The table below gives the surface energy and work function of 15 films that contain niobium, as calculated with PBE in VASP.

| crystal | crystal structure | film | surface energy (J/m²) | work function (eV) |
|---|---|---|---|---|
| TaNbN2(100) | Imm2 | 4.4 Å | 3.0 | 4.0 |
| Sc2Nb2AgAu(010) | Cm | 9.1 Å | 1.5 | 3.6 |
| TaNb3V2N6(10-10) | P-62m | 13.0 Å | 2.7 | 4.1 |
| Nb2CS(010) | Imm2 | 6.4 Å | 1.7 | 4.9 |
| NbAs2(100) | C2/m | 8.2 Å | 1.4 | 4.6 |
| TiNbN2(11-20) | P3m1 | 6.4 Å | 1.3 | 3.4 |
| NbC(10-10) | P6_3/mmc | 9.6 Å | 2.0 | 3.8 |
| NbPt2(010) | Immm | 6.0 Å | 2.7 | 4.5 |
| Ta2NbSi6(001) | C222 | 19.8 Å | 2.4 | 4.2 |
| Nb2AsP(010) | Pc | 4.8 Å | 1.7 | 4.6 |
| TaNb2N3(10-10) | R32 | 8.9 Å | 2.9 | 4.2 |
| NbN(110) | zinc blende | 11.8 Å | 0.6 | 4.3 |
| NbReSi(10-10) | P-62m | 6.0 Å | 2.7 | 4.4 |
| NbWO4(010) | Cmmm | 7.1 Å | 1.0 | 5.3 |
| TaNb3Ru4(010) | Cmmm | 12.0 Å | 2.8 | 4.4 |

Comparison of the surface energy with the work function reveals no consistent tendency in either direction. The work function ranges from 3.4 eV for TiNbN2(11-20) to 5.3 eV for NbWO4(010).